**Results for films that contain boron: mean nearest-neighbour distance and surface energy**

The table lists 15 films that contain boron together with their mean nearest-neighbour distance and surface energy. All values were calculated with PET-OMAD-S in UPET 0.3.1.

| crystal | crystal structure | film | mean nearest-neighbour distance (Å) | surface energy (J/m²) |
|---|---|---|---|---|
| ZrB12(001) | Fm-3m | 7.4 Å | 1.7374 | 3.57 |
| TiBeB(11-20) | P-6m2 | 4.9 Å | 1.9916 | 3.50 |
| ScVB2(100) | Pmn2_1 | 6.1 Å | 1.9871 | 2.78 |
| NiB(001) | Cmcm | 7.4 Å | 1.9267 | 2.66 |
| MoB4(110) | Immm | 15.2 Å | 1.8532 | 2.28 |
| SrB6(311) | Pm-3m | 3.8 Å | 1.8242 | 2.13 |
| Li2Pt3B(001) | P4_332 | 6.8 Å | 2.2408 | 1.65 |
| NbBO4(110) | I4_1/amd | 8.9 Å | 1.5687 | 1.42 |
| AlBAsN(11-20) | R3m | 4.9 Å | 1.7100 | 1.28 |
| B2PN(11-20) | R3m | 4.4 Å | 1.6097 | 1.15 |
| Al2B3As5(11-20) | R3m | 3.6 Å | 2.0701 | 0.62 |
| Al3BAs4(11-20) | R3m | 3.8 Å | 2.2528 | 0.55 |
| GaBSb2(11-20) | R3m | 8.0 Å | 2.3449 | 0.52 |
| In2BAs3(100) | Imm2 | 3.9 Å | 2.2200 | 0.42 |
| ScB2N3(100) | C2/m | 10.9 Å | 1.5796 | 0.41 |

The mean nearest-neighbour distance does not follow the surface energy in any obvious way. Neither one rises or falls with the other across the table.